### Crystals of two elements and their calculated density, product of resistivity and mean free path, Drude plasma energy and volume per atom

We consider 9 crystals of two elements. Their density, product of resistivity and mean free path, Drude plasma energy and volume per atom, given in the table, are results of rev-vdW-DF2 calculations carried out in VASP.

| crystal | structure | density (g/cm³) | resistivity × mean free path (×10⁻¹⁶ Ω m²) | Drude plasma energy (eV) | volume per atom (Å³) |
|---|---|---|---|---|---|
| TaW | CsCl type | 18.1 | 6.22 | 8.1 | 16.7 |
| PtRu2 | CdI2 type | 15.5 | 4.72 | 8.0 | 14.2 |
| ZnAu | CsCl type | 13.8 | 8.25 | 9.4 | 15.8 |
| PtTe2 | CdI2 type | 9.9 | 16.82 | 4.6 | 25.1 |
| YRh | CsCl type | 8.1 | 14.76 | 4.2 | 19.7 |
| NiTe2 | CdI2 type | 7.7 | 12.42 | 5.2 | 22.6 |
| Al2Au | antifluorite | 7.6 | 10.22 | 7.6 | 18.3 |
| MgRh | CsCl type | 7.1 | 7.79 | 6.9 | 14.9 |
| TaS2 | R-3m | 6.9 | 13.84 | 4.6 | 19.6 |

A larger product of resistivity and mean free path is generally accompanied by a larger volume per atom in this table. One exception is ZnAu. Its product of resistivity and mean free path of 8.25 ×10⁻¹⁶ Ω m² exceeds the 6.22 ×10⁻¹⁶ Ω m² of TaW, while its volume per atom, at 15.8 Å³, is smaller than that of TaW, at 16.7 Å³. Among these crystals, PtTe2 has the largest volume per atom and PtRu2 the smallest.